Results for crystals that contain sulfur: formation energy, density and effective electron mass

The following table holds calculated formation energy, density and effective electron mass for 15 crystals that contain sulfur. The calculations used MS2 and were run in VASP.

```json
[
  {"crystal": "Cd4Te2SeS", "structure": "P3m1", "formation energy (eV/atom)": -0.462, "density (g/cm³)": 5.524, "electron mass (mₑ)": 0.09},
  {"crystal": "Cd5Te2Se2S", "structure": "Imm2", "formation energy (eV/atom)": -0.492, "density (g/cm³)": 5.537, "electron mass (mₑ)": 0.09},
  {"crystal": "MgCdHg2SeS3", "structure": "Pm", "formation energy (eV/atom)": -0.577, "density (g/cm³)": 5.746, "electron mass (mₑ)": 0.08},
  {"crystal": "CsBiS2", "structure": "R-3m", "formation energy (eV/atom)": -0.817, "density (g/cm³)": 5.527, "electron mass (mₑ)": 0.26},
  {"crystal": "Mg2CdHgSeS3", "structure": "Amm2", "formation energy (eV/atom)": -0.927, "density (g/cm³)": 4.482, "electron mass (mₑ)": 0.19},
  {"crystal": "LiNbS3", "structure": "R3c", "formation energy (eV/atom)": -0.943, "density (g/cm³)": 3.373, "electron mass (mₑ)": 0.62},
  {"crystal": "K4TaNb3S12", "structure": "R3m", "formation energy (eV/atom)": -1.001, "density (g/cm³)": 3.503, "electron mass (mₑ)": 0.51},
  {"crystal": "K4Ta3NbS12", "structure": "R3m", "formation energy (eV/atom)": -1.025, "density (g/cm³)": 4.167, "electron mass (mₑ)": 0.49},
  {"crystal": "Mg3CdSeS3", "structure": "Amm2", "formation energy (eV/atom)": -1.283, "density (g/cm³)": 3.116, "electron mass (mₑ)": 0.23},
  {"crystal": "Mg4HfTiS8", "structure": "P222_1", "formation energy (eV/atom)": -1.529, "density (g/cm³)": 3.327, "electron mass (mₑ)": 1.20},
  {"crystal": "Y2Tl2S3O", "structure": "Pm", "formation energy (eV/atom)": -1.809, "density (g/cm³)": 5.960, "electron mass (mₑ)": 0.64},
  {"crystal": "CsLuS2", "structure": "R-3m", "formation energy (eV/atom)": -1.922, "density (g/cm³)": 5.648, "electron mass (mₑ)": 0.44},
  {"crystal": "CsYS2", "structure": "R-3m", "formation energy (eV/atom)": -2.021, "density (g/cm³)": 4.093, "electron mass (mₑ)": 0.49},
  {"crystal": "CsLaS2", "structure": "R-3m", "formation energy (eV/atom)": -2.026, "density (g/cm³)": 4.283, "electron mass (mₑ)": 0.59},
  {"crystal": "Cs2Y2S3O", "structure": "Pm", "formation energy (eV/atom)": -2.165, "density (g/cm³)": 4.304, "electron mass (mₑ)": 0.52}
]
```

In most cases, where the formation energy is higher, the effective electron mass is smaller. Compare LiNbS3 and CsLuS2: the first has the higher formation energy, -0.943 eV/atom against -1.922 eV/atom, but its effective electron mass is larger, 0.62 mₑ against 0.44 mₑ.

A mean effective electron mass of 0.14 mₑ is found for the 5 crystals that contain selenium, compared with 0.58 mₑ for the rest. Of the crystals in the table, Mg4HfTiS8 has the largest effective electron mass, 1.20 mₑ, and MgCdHg2SeS3 the smallest effective electron mass, 0.08 mₑ.